### Crystals that contain molybdenum: Fermi velocity and density of states near the Fermi level

Below are Fermi velocity and density of states near the Fermi level for 7 crystals that contain molybdenum. They come from calculations with r2SCAN, carried out in Quantum ESPRESSO. Before these calculations, all structures were relaxed with PBEsol. The mean atomic mass column comes from the formulas, not from the calculations.

```
crystal,structure,mean Fermi velocity (×10⁵ m/s),mean atomic mass (u),DOS within 0.2 eV of the Fermi level (states/eV per atom)
HfCrMo2,P2/m,4.54,106,0.82
TiRu2Mo,P4/mmm,4.72,86,0.68
HfMoN2,P4/mmm,5.05,76,0.58
ScCrMo2,P2/m,3.75,72,0.96
NbMoN2,P-6m2,3.98,54,0.46
TiMoN,P3m1,5.22,53,0.38
VMoN2,P-3m1,5.07,44,0.46
```

TiMoN has the highest Fermi velocity here, at 5.22 ×10⁵ m/s, and ScCrMo2 the lowest, at 3.75 ×10⁵ m/s. In most pairs of crystals, the one with the higher density of states near the Fermi level has the lower Fermi velocity.

Compare TiRu2Mo and NbMoN2: density of states near the Fermi level 0.68 states/eV per atom and 0.46 states/eV per atom, Fermi velocity 4.72 ×10⁵ m/s and 3.98 ×10⁵ m/s. Here the crystal with the higher density of states near the Fermi level has the higher Fermi velocity, against the trend. The mean Fermi velocity is 4.83 ×10⁵ m/s for the 4 crystals that contain nitrogen and 4.34 ×10⁵ m/s for the rest.